Computed distance to the site's neighbours and change in volume per atom of point defects in crystals that contain oxygen

The table below lists the distance to the site's neighbours and change in volume per atom of 11 point defects in crystals that contain oxygen, all calculated with SevenNet-0+D3(BJ) in SevenNet.

```
crystal	crystal structure	defect	mean distance to neighbours (Å)	change in volume (%)
HfTi3O8	P2	Sn-doped, cell of 24 atoms	2.0850	1.9
BaTiO3	Amm2	8.33% Cl	2.3803	6.7
ScInCu2O4	P-3m1	Sn-doped, −1% biaxial strain in the (0001) plane, cell of 32 atoms	2.0916	-0.1
HfSn3O8	C2/m	6.25% N	2.1251	1.1
CdSb2O6	P-31m	Sn-doped, cell of 27 atoms	2.0833	0.5
TiO2	P4_2/mnm	F-doped, −1.2% biaxial strain in the (001) plane, cell of 24 atoms	2.1156	0.7
Zr3HfO8	P-4m2	16.7% La	2.3567	6.2
Li2MnO3	C2/m	P-doped, cell of 36 atoms	2.2628	2.7
MgZn3O4	P3m1	Ag-doped, cell of 32 atoms	2.2124	1.9
Pb3O4	Pbam	Al-doped, cell of 28 atoms	1.9933	-3.7
SiGeO4	Cmmm	F-doped, cell of 24 atoms	2.0133	2.0
```

The distances to the site's neighbours and changes in volume per atom broadly follow each other: where the distance to the site's neighbours is larger, the change in volume per atom is mostly larger too. F-doped TiO2 and F-doped SiGeO4 run counter to this tendency. F-doped TiO2 has the larger distance to the site's neighbours of the two, 2.1156 Å against 2.0133 Å, but a smaller change in volume per atom, 0.7 % against 2.0 %.